For 16 crystals of space group Pm-3m, the elastic constant C12 and Young's modulus given below were calculated with PET-OMat-S using UPET. The column for mean atomic mass reflects only the formula of each crystal, not any calculated property.

| crystal | C12 (GPa) | mean atomic mass (u) | Young's modulus (GPa) |
|---|---|---|---|
| K3TeF | 9 | 52.8 | 32 |
| ZnMo3N | 127 | 73.4 | 277 |
| NbSi3N4 | 104 | 29.1 | 162 |
| Sc3MoN | 79 | 49.0 | 142 |
| In4C3N | 89 | 63.7 | 190 |
| La3ScBr3 | 17 | 100.2 | 46 |
| TiTa3P4 | 66 | 89.3 | 195 |
| CdSn3Te4 | 12 | 122.4 | 54 |
| Hf3VN4 | 112 | 80.3 | 366 |
| Pd4C | 128 | 87.5 | 115 |
| Na8SeS3 | 13 | 29.9 | 35 |
| Ti3NiSi8 | 89 | 35.6 | 80 |
| K3SF | 7 | 33.7 | 36 |
| Al8Pt5Ru3 | 174 | 93.4 | 163 |
| K3SeF | 8 | 43.1 | 35 |
| MnCd3O4 | 100 | 57.0 | 123 |

Among the crystals listed, Al8Pt5Ru3 has the highest elastic constant C12, at 174 GPa, and K3SF the lowest elastic constant C12, at 7 GPa. Crystals with a higher Young's modulus generally have a higher elastic constant C12 as well. TiTa3P4 has a higher Young's modulus than Pd4C (195 GPa against 115 GPa), yet its elastic constant C12 is lower, at 66 GPa against 128 GPa. Another counterexample is Hf3VN4, whose Young's modulus is higher than that of Al8Pt5Ru3 (366 GPa against 163 GPa), while its elastic constant C12, at 112 GPa, is lower than the 174 GPa of Al8Pt5Ru3. Along the series K3SF 7 GPa, K3SeF 8 GPa, K3TeF 9 GPa, in which a single element descends one group, each step gives a higher value of the elastic constant C12.